We report the maximum shift of a host atom and defect formation energy of 8 boron vacancies in crystals that contain antimony. Every value results from a calculation with PBEsol in VASP.

```
crystal    crystal structure                                               defect  max. shift of a host atom (Å)  defect formation energy (eV)
Ga3BSbP3                P3m1                          B vacancy, cell of 31 atoms                            1.6                          -2.6
B2SbAs                   R3m  B vacancy (next to 1 As and 3 Sb), cell of 31 atoms                            0.1                           0.5
BSb                        –                   B vacancy, sheet, cell of 31 atoms                            0.2                           0.8
GaB3SbAs3               Pmm2            B vacancy (site 2 of 3), cell of 31 atoms                            0.2                           0.3
AlBSbAs                 Pmm2                          B vacancy, cell of 31 atoms                            0.3                          -0.7
B3SbAsP                 P3m1   B vacancy (next to 1 As and 3 P), cell of 23 atoms                            0.1                           2.0
Al2InBSb4               Pmm2                          B vacancy, cell of 31 atoms                            0.3                          -0.3
AlBSb2                   R3m                          B vacancy, cell of 27 atoms                            1.5                          -1.4
```

The 4 crystals that contain arsenic have a mean maximum shift of a host atom of 0.2 Å, and the remaining ones a mean maximum shift of a host atom of 0.9 Å. A higher defect formation energy mostly goes with a smaller maximum shift of a host atom in this set. One exception is the B vacancy in BSb: its defect formation energy is higher than that of the B vacancy in B2SbAs (0.8 eV against 0.5 eV), yet its maximum shift of a host atom is larger (0.2 Å against 0.1 Å).